# Maximum atomic spin moment, maximum gap near the Fermi level and substitution energy of arsenic-doped crystals from calculation

The table below lists the maximum atomic spin moment, maximum gap near the Fermi level and substitution energy of 7 arsenic-doped crystals, all of which were calculated with PBE in VASP.

```
crystal    crystal structure                                                               defect  max. spin moment of an atom (μB)  max. gap near the Fermi level (eV)  substitution energy (eV)
NaS2                   I-42d                                           As-doped, cell of 24 atoms                               0.3                                 0.9                       1.7
Cs2Na2TeS               P4mm                                           As-doped, cell of 24 atoms                               0.3                                 1.2                       2.5
Al2S3                   P6_1                                           As-doped, cell of 30 atoms                               0.3                                 1.4                       2.5
CaS                     R-3m  As-doped, +1.2% biaxial strain in the (111) plane, cell of 32 atoms                               0.3                                 1.6                       3.4
La2SeO2                P-3m1                                           As-doped, cell of 30 atoms                               0.3                                 1.6                       2.8
Li8S3O                 Pm-3m                                           As-doped, cell of 48 atoms                               0.3                                 2.2                       4.2
Y2O3                   P-3m1   As-doped, +1% biaxial strain in the (0001) plane, cell of 30 atoms                               0.3                                 2.3                       6.5
```

The calculated substitution energy reaches its largest value for As-doped Y2O3, namely 6.5 eV, and its smallest for As-doped NaS2, namely 1.7 eV. The substitution energy and the maximum gap near the Fermi level broadly rise together: crystals whose substitution energy is higher usually also have a larger maximum gap near the Fermi level. For the 3 crystals that contain oxygen, the mean substitution energy is 4.5 eV, and for all other crystals in the table it is 2.5 eV. The defects carry no charge, and their energies assume that atoms are exchanged with the pure elements.